**Data for crystals that contain lead: Debye temperature and longitudinal speed of sound**

Values of Debye temperature and longitudinal speed of sound are given for 12 crystals that contain lead. They were obtained from PBE calculations run in the unnamed code. Unlike the other columns, the mean atomic mass requires no calculation beyond the formula.

```
crystal	structure	elastic Debye temperature (K)	longitudinal speed of sound (km/s)	mean atomic mass (u)
Si4GePbN8	Pm	554	7.1	36
CaZr2PbO6	Cmmm	498	6.4	53
Hf3Pb3N8	Imm2	346	4.8	91
HfTiPb2O6	P4mm	297	4.1	74
HfTi2Pb3O9	P4mm	270	3.6	69
SnPb3Se2S2	Pmmm	219	3.5	120
Pb7SeS6	C2/m	219	3.5	123
WPbO4	I4_1/amd	199	3.4	76
Pb2SeS	R-3m	209	3.4	131
SnPb6Se7	I4/mmm	202	3.3	137
Pb4TeSeS2	R3m	201	3.3	137
GePb4Te2Se3	Cm	127	2.5	139
```

The table shows a broad positive relation between longitudinal speed of sound and Debye temperature: a higher longitudinal speed of sound usually accompanies a higher Debye temperature. An exception is WPbO4: its longitudinal speed of sound is higher than that of SnPb6Se7 (3.4 km/s against 3.3 km/s), yet its Debye temperature is lower (199 K against 202 K). The 6 crystals that contain selenium have a mean longitudinal speed of sound of 3.2 km/s, the remaining ones 4.9 km/s.